## Fermi velocity and mean nearest-neighbour distance calculated for elemental crystals

For this part of the report, 9 elemental crystals were calculated with r2SCAN in VASP, and their Fermi velocity and mean nearest-neighbour distance are given in the table.

| crystal | structure | mean Fermi velocity (×10⁵ m/s) | mean nearest-neighbour distance (Å) |
|---|---|---|---|
| Cr | hcp | 3.664 | 2.4456 |
| Ni | P6_3/mmc | 2.722 | 2.4578 |
| Ga | Cmce | 8.186 | 2.4881 |
| V | bcc | 4.133 | 2.5860 |
| Rh | bcc | 4.350 | 2.6479 |
| Ru | P6_3/mmc | 5.329 | 2.6669 |
| Re | fcc | 7.756 | 2.7520 |
| Sn | I4_1/amd | 13.447 | 3.0423 |
| Li | R-3m | 8.402 | 3.0799 |

Li had the largest mean nearest-neighbour distance of all the crystals, 3.0799 Å, whereas the mean nearest-neighbour distance of Cr was the smallest, 2.4456 Å. When the crystals were compared, those with a higher Fermi velocity mostly also had a larger mean nearest-neighbour distance. Ga and Rh went against this. With 8.186 ×10⁵ m/s, Ga had a higher Fermi velocity than Rh, which had 4.350 ×10⁵ m/s. Even so, the mean nearest-neighbour distance of Ga, 2.4881 Å, was smaller than that of Rh, 2.6479 Å.